The table below lists the density of states near the Fermi level, outward shift of the neighbours, maximum shift of a host atom and defect formation energy of 12 point defects in crystals that contain hafnium, calculated with PBE+D3(BJ) in GPAW 26.7.0.

| crystal | crystal structure | defect | DOS within 0.4 eV of the Fermi level (states/eV per atom) | mean outward shift of neighbours (Å) | max. shift of a host atom (Å) | defect formation energy (eV) |
|---|---|---|---|---|---|---|
| Hf2TeS3 | P3m1 | S vacancy (site 2 of 3), cell of 23 atoms | 0.348 | 0.0 | 0.068 | 4.405 |
| HfTeSe | P3m1 | Te vacancy, cell of 26 atoms | 0.337 | 0.3 | 0.287 | 2.805 |
| HfReSe2S2 | P-6m2 | Se vacancy, cell of 23 atoms | 0.534 | 0.2 | 0.406 | 2.627 |
| HfSiTe | P4/nmm | Te vacancy, cell of 23 atoms | 0.328 | 0.0 | 0.037 | 3.368 |
| HfTeS | P3m1 | Te-on-S antisite, cell of 27 atoms | 0.222 | 0.1 | 0.073 | 1.505 |
| HfTe2 | CdI2 type | Te vacancy, cell of 26 atoms | 0.370 | 0.3 | 0.284 | 1.822 |
| HfTeS2 | P2_1/m | Te vacancy, cell of 31 atoms | 0.072 | -0.4 | 0.793 | 0.060 |
| HfTiSe2S2 | P2/m | Ti-on-Hf antisite, cell of 24 atoms | 0.208 | -0.1 | 0.086 | 0.779 |
| HfTi4Se10 | P-3m1 | Se vacancy (site 2 of 5), cell of 44 atoms | 0.374 | 0.3 | 0.330 | 2.409 |
| Hf2TeSe2S | P3m1 | Se vacancy (site 1 of 2), cell of 23 atoms | 0.341 | 0.0 | 0.039 | 3.897 |
| HfNbS4 | P-3m1 | S vacancy (next to 3 Hf), cell of 23 atoms | 0.523 | 0.0 | 0.030 | 3.978 |
| HfTiTe4 | P-3m1 | Te vacancy (next to 3 Hf), cell of 23 atoms | 0.513 | 0.0 | 0.084 | 3.267 |

Start with the extremes: the maximum shift of a host atom is largest for the Te vacancy in HfTeS2, at 0.793 Å, and smallest for the S vacancy in HfNbS4, at 0.030 Å. In most cases a crystal with a larger maximum shift of a host atom than another has a lower defect formation energy. An exception is the Te vacancy in HfTeSe: its maximum shift of a host atom is larger than that of the Te-on-S antisite in HfTeS (0.287 Å against 0.073 Å), yet its defect formation energy is higher (2.805 eV against 1.505 eV). The defect energies are for neutral defects, with atoms exchanged with the pure elements.